## Films that contain phosphorus: surface energy and mean nearest-neighbour distance

Below are the surface energy and mean nearest-neighbour distance of 9 films that contain phosphorus. All values were calculated with SevenNet-0, using SevenNet.

```
crystal	crystal structure	film	surface energy (J/m²)	mean nearest-neighbour distance (Å)
Ba3ZnP2S(110)	P4/mmm	13.2 Å	0.3	2.77
In6Sb2AsP3(010)	Cm	13.0 Å	0.3	2.63
In3As2P(100)	Imm2	8.5 Å	0.4	2.60
Ga5Sb2As2P(11-20)	R3m	6.2 Å	0.4	2.48
WP(100)	Pnma	8.6 Å	1.7	2.44
Ga5As4P(100)	Imm2	7.9 Å	0.6	2.41
Ga5SbP4(100)	I-4m2	5.9 Å	0.6	2.38
GaAlP2(11-20)	P3m1	7.8 Å	0.7	2.34
BP(110)	zinc blende	9.6 Å	1.3	1.92
```

Highest value of mean nearest-neighbour distance: Ba3ZnP2S(110), 2.77 Å. Lowest value: BP(110), 1.92 Å. In most cases, a crystal whose mean nearest-neighbour distance is larger has a lower surface energy. WP(100) and Ga5SbP4(100) run against this tendency. WP(100) has the larger mean nearest-neighbour distance, 2.44 Å against 2.38 Å, but its surface energy, 1.7 J/m², is higher than the 0.6 J/m² of Ga5SbP4(100). With mean nearest-neighbour distance values of 2.44 Å and 2.41 Å, WP(100) and Ga5As4P(100) are nearly alike in this respect, yet their surface energy is 1.7 J/m² and 0.6 J/m², respectively.